Films that contain titanium: minimum direct gap, electron affinity and ionisation energy

We calculated the minimum direct gap, electron affinity and ionisation energy for 6 films that contain titanium with LDA in CP2K, and the results are listed below. Before these calculations, the crystal structures had been relaxed with a different method, r2SCAN.

| crystal | crystal structure | film | minimum direct gap (eV) | electron affinity (eV) | ionisation energy (eV) |
|---|---|---|---|---|---|
| TiSi3C4(11-20) | P3m1 | 6.3 Å | 1.0 | 3.978 | 4.99 |
| Ti2N2O(010) | Cc | 10.2 Å | 1.6 | 5.101 | 6.66 |
| CaTiO3(001) | Pnma | 5.3 Å | 3.0 | 3.389 | 6.28 |
| TiGeO4(100) | I-4m2 | 5.6 Å | 2.3 | 4.865 | 6.96 |
| MgTiO3(0001) | R-3 | 9.2 Å | 3.6 | 2.457 | 6.04 |
| TiO2(001) | C2/m | 6.3 Å | 2.6 | 4.814 | 7.22 |

- The largest minimum direct gap belongs to MgTiO3(0001) (3.6 eV), and the smallest to TiSi3C4(11-20) (1.0 eV).
- The electron affinity and the minimum direct gap tend to move in opposite directions: where the electron affinity is larger, the minimum direct gap is mostly smaller.
- TiGeO4(100) and TiSi3C4(11-20) go against this. With 4.865 eV, TiGeO4(100) has the larger electron affinity (for TiSi3C4(11-20) it is 3.978 eV), but the minimum direct gap of TiGeO4(100), 2.3 eV, is larger than that of TiSi3C4(11-20), 1.0 eV.